The table lists the maximum atomic spin moment and mean nearest-neighbour distance of 6 crystals of three elements, calculated with PBE+D3(BJ) in VASP 6.6.1. Only the formula is needed for the mean atomic mass, so it does not depend on the calculations.

| crystal | structure | mean atomic mass (u) | max. spin moment of an atom (μB) | mean nearest-neighbour distance (Å) |
|---|---|---|---|---|
| Mn3CrO8 | R-3m | 28.7 | 2.84 | 1.91 |
| VBrO | Pmmn | 48.9 | 1.88 | 2.13 |
| NbCrS4 | Cm | 45.5 | 0.41 | 2.34 |
| NbFeS4 | P-6m2 | 46.2 | 1.50 | 2.36 |
| VWS4 | R3m | 60.5 | 0.64 | 2.37 |
| Fe2AsI | P4mm | 78.4 | 2.24 | 2.47 |

On the whole, the mean atomic mass is higher where the mean nearest-neighbour distance is larger. NbCrS4 goes against this tendency. Its mean nearest-neighbour distance is larger than that of VBrO (2.34 Å against 2.13 Å), yet its mean atomic mass, 45.5 u, is lower than the 48.9 u of VBrO. The mean nearest-neighbour distance ranges from 1.91 Å for Mn3CrO8 to 2.47 Å for Fe2AsI.